# Mean nearest-neighbour distance, effective electron mass and energy above the bulk of selected single layers that contain tellurium

The following table summarizes calculated mean nearest-neighbour distance, effective electron mass and energy above the bulk for 8 single layers that contain tellurium. The calculations employed PBE+D3(BJ) as implemented in GPAW.

| crystal | mean nearest-neighbour distance (Å) | electron mass (mₑ) | energy above the bulk (J/m²) |
|---|---|---|---|
| BiTeI | 3.1159 | 0.19 | 0.30 |
| In4Te2SeS | 2.7035 | 0.21 | 0.32 |
| GaIn3Te4 | 2.7317 | 0.19 | 0.32 |
| CrSiTe3 | 2.5216 | 0.59 | 0.43 |
| Bi3SbTe6 | 3.0507 | 0.10 | 0.45 |
| Bi2Te3 | 3.0891 | 0.09 | 0.45 |
| CdMoTeO6 | 1.8666 | 1.11 | 0.52 |
| VReTeS3 | 2.4057 | 0.57 | 0.61 |

The effective electron mass generally runs counter to the mean nearest-neighbour distance, being smaller in crystals whose mean nearest-neighbour distance is larger. This tendency is not without exceptions. Although BiTeI has the larger mean nearest-neighbour distance (3.1159 Å against 3.0507 Å for Bi3SbTe6), its effective electron mass of 0.19 mₑ is larger than that of Bi3SbTe6, 0.10 mₑ. The 3 crystals that contain bismuth have a mean effective electron mass of 0.13 mₑ, compared with 0.53 mₑ for the remaining entries.